### Values of surface energy, maximum atomic spin moment and density of states near the Fermi level calculated for films with (001) faces

The surface energy, maximum atomic spin moment and density of states near the Fermi level reported here for 7 films with (001) faces are calculated values. They were obtained with the unnamed plane-wave code, using PBE.

```json
[
  {"crystal": "GaMo4S8(001)", "crystal structure": "F-43m", "film": "9.8 Å", "surface energy (J/m²)": 0.4, "max. spin moment of an atom (μB)": 0.143, "DOS within 0.2 eV of the Fermi level (states/eV per atom)": 0.3},
  {"crystal": "VO2(001)", "crystal structure": "rutile", "film": "7.1 Å", "surface energy (J/m²)": 1.2, "max. spin moment of an atom (μB)": 0.782, "DOS within 0.2 eV of the Fermi level (states/eV per atom)": 0.4},
  {"crystal": "FeSb2(001)", "crystal structure": "Pnnm", "film": "5.0 Å", "surface energy (J/m²)": 0.8, "max. spin moment of an atom (μB)": 1.942, "DOS within 0.2 eV of the Fermi level (states/eV per atom)": 0.7},
  {"crystal": "Fe3Ni4(001)", "crystal structure": "C2/m", "film": "5.8 Å", "surface energy (J/m²)": 2.1, "max. spin moment of an atom (μB)": 2.707, "DOS within 0.2 eV of the Fermi level (states/eV per atom)": 1.1},
  {"crystal": "Mn2SiGe(001)", "crystal structure": "P2_1", "film": "13.8 Å", "surface energy (J/m²)": 1.8, "max. spin moment of an atom (μB)": 2.739, "DOS within 0.2 eV of the Fermi level (states/eV per atom)": 0.7},
  {"crystal": "MnFe6(001)", "crystal structure": "C2/m", "film": "5.6 Å", "surface energy (J/m²)": 2.9, "max. spin moment of an atom (μB)": 2.789, "DOS within 0.2 eV of the Fermi level (states/eV per atom)": 1.7},
  {"crystal": "Fe(001)", "crystal structure": "bcc", "film": "4.3 Å", "surface energy (J/m²)": 2.5, "max. spin moment of an atom (μB)": 2.927, "DOS within 0.2 eV of the Fermi level (states/eV per atom)": 1.2}
]
```

With 2.9 J/m², MnFe6(001) has the highest surface energy of all crystals in the table, whereas the surface energy of GaMo4S8(001) is lowest, at 0.4 J/m². The surface energies and densities of states near the Fermi level in the table are broadly correlated: crystals with a higher surface energy mostly show a higher density of states near the Fermi level. An exception to this trend is VO2(001): its surface energy is higher than that of FeSb2(001) (1.2 J/m² vs 0.8 J/m²), yet its density of states near the Fermi level is lower (0.4 states/eV per atom vs 0.7 states/eV per atom). When the crystals are divided according to whether they contain iron, the mean surface energy is 2.1 J/m² for the 4 that do and 1.1 J/m² for those that do not.